The table below lists the band gaps of 8 crystals that contain silver, as calculated with WC in SIESTA 5.4.2. All calculations start from structures that had previously been relaxed with HSE06. It should be stated that the mean atomic mass follows from the formula alone and is not a calculated quantity.

```
crystal     structure  mean atomic mass (u)  band gap (eV)
GaAgTe2         I-42d                108.20            0.3
InAgSe2         I-42d                 95.16            0.0
AlInAg2Se4        I-4                 84.18            0.6
InAgO2           R-3m                 63.67            0.2
GaInAg2O4        P2/m                 58.03            0.3
GaInAg2O4        P2/c                 58.03            0.4
GaAgO2           R-3m                 52.40            0.6
Ag2SO3         P2_1/c                 49.30            2.4
```

Among all entries, the band gap is largest for Ag2SO3, with 2.4 eV, and smallest for InAgSe2, with 0.0 eV. Where the band gap is larger, the mean atomic mass is usually lower. This does not hold for AlInAg2Se4 and GaInAg2O4 (P2/m). The band gap is 0.6 eV for AlInAg2Se4 and 0.3 eV for GaInAg2O4 (P2/m), while the mean atomic mass is 84.18 u and 58.03 u, so the mean atomic mass of AlInAg2Se4 is higher. With WC, calculated band gaps usually fall below the measured values.